## Computed values of substitution energy, distance to the site's neighbours and change in volume per atom for point defects in crystals that contain magnesium

The following table holds calculated substitution energy, distance to the site's neighbours and change in volume per atom for 7 point defects in crystals that contain magnesium. The calculations used PBEsol and were run in the unnamed plane-wave code.

| crystal | crystal structure | defect | substitution energy (eV) | mean distance to neighbours (Å) | change in volume (%) |
|---|---|---|---|---|---|
| MgZn4Se4S | R3m | B-doped, cell of 30 atoms | 3.52 | 2.0219 | -1.769 |
| Mg3Nb6O11 | P-3m1 | Ti-doped, cell of 40 atoms | -0.73 | 2.0692 | -0.777 |
| Mg3Zn2O5 | R-3m | P-doped, cell of 40 atoms | 7.10 | 2.3174 | 4.491 |
| MgSiN2 | Pna2_1 | Sb-doped, cell of 32 atoms | 6.11 | 2.3991 | 3.468 |
| NaMgBO3 | C2/c | Li-doped, cell of 36 atoms | -0.05 | 2.4097 | -0.957 |
| MgPt5P | P4/mmm | Cl-doped, cell of 28 atoms | 4.58 | 2.5006 | 1.234 |
| MgZnTe2 | R3m | Ag-doped, cell of 32 atoms | 1.30 | 2.7328 | 0.403 |

A larger change in volume per atom is, for the most part, accompanied by a higher substitution energy. Compare Ti-doped Mg3Nb6O11 and B-doped MgZn4Se4S: the first has the larger change in volume per atom, -0.777 % against -1.769 %, but its substitution energy is lower, -0.73 eV against 3.52 eV. With 4.491 %, P-doped Mg3Zn2O5 has the largest change in volume per atom of all, while the change in volume per atom of B-doped MgZn4Se4S, -1.769 %, is the smallest in the table. The defects are neutral, and their energies refer to atoms exchanged with the pure elements.